Calculated formation energy, elastic constant C33 and elastic constant C13 of crystals of space group I4/mmm

The table below lists the formation energy, elastic constant C33 and elastic constant C13 of 11 crystals of space group I4/mmm, calculated with PBEsol in VASP 6.6.1.

```
crystal,formation energy (eV/atom),C33 (GPa),C13 (GPa)
Sn4PbS5,-0.4735,151,15
V2In,0.0143,218,95
SnPb4Te5,-0.3554,129,4
SrAg2Ge2,-0.3821,125,58
ThAl8Cu4,-0.2891,176,73
Li3Pd,-0.2502,40,39
Ti2In,-0.1755,168,81
TiTa2N3,-1.3894,704,133
Sr2Mg3As2O2,-1.7308,97,28
Y2Sc3N5,-1.9344,383,92
K5Sr2As3,-0.5727,32,11
```

The elastic constant C13 does not follow the formation energy in any recognisable pattern here.